### Table: net spin moment per atom, degree of spin polarisation near the Fermi level, Fermi velocity and density of states near the Fermi level of crystals of space group P4/mmm

Entries: 12 crystals of space group P4/mmm. Columns: net spin moment per atom, degree of spin polarisation near the Fermi level, Fermi velocity and density of states near the Fermi level, as calculated with PBEsol in VASP 6.6.1. These calculations use structures previously relaxed with PBE.

| crystal | net moment per atom (μB) | degree of spin polarisation (%) | mean Fermi velocity (×10⁵ m/s) | DOS within 0.2 eV of the Fermi level (states/eV per atom) |
|---|---|---|---|---|
| Mn2ZnAl | 1.306 | 51 | 3.6 | 0.73 |
| Mn2HgPb | 1.957 | 59 | 3.2 | 0.97 |
| SrFeO2 | 0.795 | 69 | 3.3 | 0.49 |
| Al2CoCu | 0.102 | 0 | 5.2 | 0.42 |
| MnAl2Ni | 0.535 | 22 | 4.2 | 0.47 |
| Al2CoNi | 0.130 | 15 | 4.6 | 0.50 |
| ZnFeO2 | 0.775 | 56 | 3.9 | 0.48 |
| MgFeO2 | 0.719 | 59 | 3.9 | 0.44 |
| CaFeO2 | 0.773 | 62 | 3.6 | 0.45 |
| BeFeNi2 | 0.784 | 25 | 4.1 | 0.54 |
| ZrCrRu2 | 0.551 | 74 | 2.3 | 1.10 |
| MnAl2Cu | 0.550 | 2 | 4.5 | 0.40 |

Crystals with a higher Fermi velocity mostly have a smaller net spin moment per atom. BeFeNi2 and ZrCrRu2 run against this: BeFeNi2 has the higher Fermi velocity (4.1 ×10⁵ m/s against 2.3 ×10⁵ m/s), yet its net spin moment per atom is larger, 0.784 μB against 0.551 μB.